Films that contain cobalt: maximum atomic spin moment and density of states near the Fermi level

Entries: 17 films that contain cobalt. For each, maximum atomic spin moment and density of states near the Fermi level as calculated with PBEsol (Quantum ESPRESSO).

```
crystal	crystal structure	film	max. spin moment of an atom (μB)	DOS within 0.2 eV of the Fermi level (states/eV per atom)
MnCoRhSi(110)	–	8 Å, Rh at the surface	3.45	0.548
MnCoAs(100)	Pmm2	5.3 Å	3.41	0.834
Fe2CoPd(001)	Cmcm	4.0 Å	3.01	0.933
Fe2Co3Ge(10-10)	P-3m1	10.3 Å	2.89	0.647
Fe2CoAu(110)	Pmmm	4.3 Å	2.77	1.066
Fe3Co(100)	Pmma	5.9 Å	2.75	0.879
Fe5Co(010)	Cmmm	12.0 Å	2.64	0.769
CoPd(11-20)	WC type	4.0 Å	2.06	1.388
CoAg(11-20)	R-3m	5.3 Å	1.92	1.183
AlCo3Pt2(110)	–	11 Å, Al at the surface	1.83	1.341
CoCuAg2(100)	Ama2	6.5 Å	1.74	1.122
CoCu2(001)	–	11 Å, Cu at the surface	1.67	0.895
Co2Cu3(001)	Immm	6.1 Å	1.67	0.862
Co4SiGe(010)	P2_1/m	3.7 Å	1.50	1.407
Al3Co(11-20)	R-3m	5.6 Å	1.08	0.691
Co3B2C(010)	–	11 Å, C at the surface	0.10	0.636
CoRuSiGe(100)	P2_1	9.3 Å	0.00	0.593
```

Of all entries, Co4SiGe(010) has the highest density of states near the Fermi level and MnCoRhSi(110) the lowest (1.407 states/eV per atom and 0.548 states/eV per atom). The table gives no clear link between density of states near the Fermi level and maximum atomic spin moment. Fe2Co3Ge(10-10) and Co3B2C(010): nearly equal density of states near the Fermi level (0.647 states/eV per atom, 0.636 states/eV per atom), clearly different maximum atomic spin moment (2.89 μB, 0.10 μB).